The table lists the volume per atom and net spin moment per atom of 9 crystals that contain chromium, calculated with PBE+U in VASP 6.6.1.

\begin{tabular}{lrrr}
\hline
crystal & structure & volume per atom (Å³) & net moment per atom (μB) \\
\hline
CrGePbO5 & C2/c & 13.0 & 0.250 \\
MgCrFeO4 & C2/c & 11.0 & 0.000 \\
LiCr2Cu3F12 & Cmmm & 12.3 & 0.222 \\
Mn2Cr2Sb2O9 & P-3c1 & 11.9 & 1.012 \\
VCrO4 & Cmcm & 12.3 & 0.500 \\
MnCrCuF6 & P-31c & 12.8 & 0.889 \\
CsCrAgO3 & C2/c & 19.6 & 0.000 \\
Li3Cr2O5 & Cm & 8.8 & 0.500 \\
NaScCrO4 & P2\_1 & 11.1 & 0.286 \\
\hline
\end{tabular}

The net spin moment per atom and the volume per atom show no consistent connection here.